## Computed density, volume per atom, elastic constant C44 and Young's modulus of crystals of space group P-6m2

The table below contains 13 crystals of space group P-6m2. For each of them it gives the density, volume per atom, elastic constant C44 and Young's modulus, which were calculated with SevenNet-l3i5 using SevenNet 0.13.0.

| crystal | density (g/cm³) | volume per atom (Å³) | C44 (GPa) | Young's modulus (GPa) |
|---|---|---|---|---|
| Al2CuAgO4 | 5.540 | 10.841 | 17 | 150.13 |
| Ta2NbVC4 | 10.269 | 11.194 | 73 | 280.22 |
| CoCu7 | 8.890 | 11.762 | 48 | 142.62 |
| Sc2AlInO6 | 4.525 | 12.025 | 79 | 170.57 |
| InNi4Si | 8.489 | 12.312 | 17 | 51.05 |
| Ni4GeSn | 9.150 | 12.888 | 9 | 42.40 |
| Al2Co3Rh3 | 8.676 | 12.907 | 44 | 139.58 |
| GaFe6Sn | 8.299 | 13.094 | 41 | 117.89 |
| Ta4AlGeC2 | 12.132 | 14.498 | 85 | 196.16 |
| KAgMo2C2 | 6.200 | 16.199 | 27 | 97.10 |
| EuAl9PdRh | 4.440 | 18.828 | 29 | 58.69 |
| GaCu2Bi | 8.877 | 18.977 | 23 | 31.87 |
| La3ScGe3 | 5.722 | 28.175 | 37 | 58.44 |

In most cases, a crystal whose Young's modulus is higher also has an elastic constant C44 that is higher, although there are exceptions. Compare Al2CuAgO4 with La3ScGe3. Although Al2CuAgO4 has the higher Young's modulus (150.13 GPa, against 58.44 GPa for La3ScGe3), its elastic constant C44 of 17 GPa is lower than the 37 GPa of La3ScGe3. The 3 crystals that contain carbon have a mean Young's modulus of 191.16 GPa, and the others one of 96.32 GPa. Ta2NbVC4 has the highest Young's modulus in this set, 280.22 GPa, while GaCu2Bi has the lowest, 31.87 GPa.